Formation energy and mean nearest-neighbour distance of crystals of three elements

Using PBE in Quantum ESPRESSO, we obtained the formation energy and mean nearest-neighbour distance of 18 crystals of three elements. The table shows them.

| crystal | structure | formation energy (eV/atom) | mean nearest-neighbour distance (Å) |
|---|---|---|---|
| SnSiO4 | Ima2 | −1.97 | 1.7314 |
| AlSbO4 | P3_121 | −1.84 | 1.7915 |
| SiSn6O8 | P6_3mc | −1.56 | 1.9575 |
| Hf4WC5 | R-3m | −0.79 | 2.2804 |
| Co3Ni2Si10 | I4/mmm | −0.45 | 2.3157 |
| Mn2FeCo9 | P4/mmm | 0.07 | 2.4974 |
| Ni3Cu3Sn2 | Amm2 | −0.07 | 2.5837 |
| CaCuSe2 | P4/mmm | −0.90 | 2.6083 |
| MnCuSe2 | R-3m | −0.26 | 2.6213 |
| BaTiS3 | P6_3/mmc | −1.68 | 2.6261 |
| ScAgSe2 | I4_1/amd | −1.03 | 2.7183 |
| NiCuHg2 | P4/mmm | 0.21 | 2.7521 |
| Ag2BrCl | P4/nmm | −0.42 | 2.7682 |
| SrMgCl4 | P4/mmm | −2.02 | 2.8621 |
| La4Se3S | Pm-3m | −2.02 | 3.0266 |
| Ca2InGe | Fmmm | −0.51 | 3.0836 |
| Cs6Br4O | R-3c | −1.66 | 3.1963 |
| Ba4BiAs | Cmcm | −0.80 | 3.4795 |

Formation energy and mean nearest-neighbour distance vary without a clear pattern across the table. Compare Hf4WC5 and Ba4BiAs. Their formation energies, −0.79 eV/atom and −0.80 eV/atom, are almost equal. Their mean nearest-neighbour distances, 2.2804 Å and 3.4795 Å, are clearly different.